Crystals that contain carbon compared by density of states near the Fermi level and mean nearest-neighbour distance

The table lists the density of states near the Fermi level and mean nearest-neighbour distance of 12 crystals that contain carbon, calculated with LDA in SIESTA. The mean atomic mass column is obtained from the formula, not from the calculations.

| crystal | structure | mean atomic mass (u) | DOS within 0.2 eV of the Fermi level (states/eV per atom) | mean nearest-neighbour distance (Å) |
|---|---|---|---|---|
| V2AlC | P6_3/mmc | 35 | 0.535 | 2.167 |
| In2W2PC | Amm2 | 107 | 0.514 | 2.409 |
| V6BC3 | Amm2 | 35 | 0.489 | 2.055 |
| NbAlSiC | P-3m1 | 40 | 0.428 | 2.269 |
| ZrVC2 | R-3m | 42 | 0.423 | 2.152 |
| Ge2SnPb3C2 | P3m1 | 114 | 0.331 | 2.484 |
| Zr2InC | P6_3/mmc | 77 | 0.287 | 2.486 |
| Zr3HfCN3 | Pm-3m | 63 | 0.274 | 2.274 |
| WC | wurtzite | 98 | 0.240 | 1.970 |
| Si4Ge2SnC3 | Imm2 | 41 | 0.177 | 2.023 |
| GaCCl | P-3m1 | 39 | 0.119 | 1.997 |
| Na2Cd2TeC | Pmm2 | 68 | 0.061 | 2.500 |

The density of states near the Fermi level ranges from 0.061 states/eV per atom for Na2Cd2TeC to 0.535 states/eV per atom for V2AlC. The density of states near the Fermi level and the mean atomic mass appear unrelated for these crystals. The mean density of states near the Fermi level is 0.482 states/eV per atom over the 3 crystals that contain vanadium and 0.270 states/eV per atom over the remainder.